We calculated the band gap and net spin moment per atom of 6 crystals that contain magnesium. The method was PBE+U, and the program was GPAW. Structural relaxation was done separately, using PBE. The mean atomic mass in the table comes from the formula alone. No calculation was needed for it.

```
crystal,band gap (eV),mean atomic mass (u),net moment per atom (μB)
Mg2TiMnO6 (P4/mmm),0.00,25,0.31
CaMgFe4O8 (R3m),1.20,30,0.71
MgCuO2 (R-3m),0.00,30,0.25
MgFe4NiO8 (R3m),1.66,31,0.86
MgCuO2 (P3m1),0.00,30,0.25
MgCoO2 (P3m1),1.16,29,0.75
```

Crystals with a larger net spin moment per atom tend to have a larger band gap. The trend is not strict. An example against the trend is MgCoO2. Its net spin moment per atom of 0.75 μB exceeds the 0.71 μB of CaMgFe4O8. Its band gap of 1.16 eV is nonetheless smaller than that of CaMgFe4O8, which is 1.20 eV.